## Surface energy and mean nearest-neighbour distance of films with (100) faces

Table 1 gives calculated values of surface energy and mean nearest-neighbour distance for 11 films with (100) faces. The calculations used EAM and were run in LAMMPS.

| crystal | crystal structure | film | surface energy (J/m²) | mean nearest-neighbour distance (Å) |
|---|---|---|---|---|
| AlCu3(100) | Pmmn | 8.3 Å | 1.24 | 2.4698 |
| CoCu4(100) | C2/m | 11.0 Å | 1.80 | 2.4955 |
| FeNi2Pd(100) | I4/mmm | 3.6 Å | 1.74 | 2.5147 |
| Ni5Pd(100) | C2/m | 6.2 Å | 1.72 | 2.5221 |
| AlCu(100) | C2/m | 7.6 Å | 1.37 | 2.5463 |
| CuAu2Pt3(100) | C2/m | 17.0 Å | 1.88 | 2.6654 |
| TiCu(100) | Pnma | 5.2 Å | 1.63 | 2.6713 |
| TiW3(100) | C2/m | 13.4 Å | 2.19 | 2.7083 |
| W5Mo(100) | C2/m | 14.2 Å | 3.08 | 2.7293 |
| ZrTi(100) | Pmmn | 9.2 Å | 1.56 | 2.9755 |
| MgPb(100) | C2/m | 5.5 Å | 0.41 | 3.2424 |

Knowing the mean nearest-neighbour distance of a crystal in this table says little about its surface energy. The mean nearest-neighbour distance ranges from 2.4698 Å for AlCu3(100) to 3.2424 Å for MgPb(100).